For 17 crystals that contain nitrogen, formation energy, effective electron mass, volume per atom and density were calculated with r2SCAN+rVV10 in the unnamed code and are tabulated below.

```
crystal	structure	formation energy (eV/atom)	electron mass (mₑ)	volume per atom (Å³)	density (g/cm³)
H5C5SN3	P-1	-0.0237	2.463	10.31	1.601
AlB2PN2	Amm2	-0.5424	0.390	12.88	2.311
GaB2N3	Fmm2	-0.9432	0.553	10.23	3.608
Sc5AlN6	P-6m2	-1.9730	0.476	12.78	3.637
Ga2NCl	P-6m2	-0.4120	0.630	19.92	3.936
MgZn2Si3N6	Cm	-0.8178	0.270	10.48	4.268
AlGa2N3	Fmm2	-0.5796	0.213	12.40	4.652
YAl2N3	P-3m1	-1.4247	0.385	10.29	4.975
Sc4InN5	Immm	-1.7971	0.334	11.56	5.238
ScInN2	P3m1	-1.0717	0.172	13.97	5.579
Ge3N2O3	Cmcm	-0.9679	0.238	10.56	5.779
Sn3N4	P6_3/m	0.1458	0.107	16.51	5.922
YSc7In4N12	I4mm	-1.4487	0.294	12.03	5.928
AlGa3In2N6	P3m1	-0.5991	0.145	12.48	6.095
Y7ScIn4N12	I4/mmm	-1.3492	0.127	13.70	6.540
HfGaN2F	P-6m2	-1.4293	0.243	12.02	8.157
HfCdN2	P3m1	-1.0211	0.230	13.52	9.794
```

Where the density is higher, the effective electron mass is usually smaller. YSc7In4N12 and AlGa2N3 run against this trend. The density of YSc7In4N12 is higher (5.928 g/cm³ against 4.652 g/cm³), but its effective electron mass is larger (0.294 mₑ against 0.213 mₑ). HfCdN2 likewise departs from the trend relative to Sn3N4, combining a higher density (9.794 g/cm³ vs. 5.922 g/cm³) with a larger effective electron mass (0.230 mₑ vs. 0.107 mₑ). Extremes of density: HfCdN2 at 9.794 g/cm³ and H5C5SN3 at 1.601 g/cm³.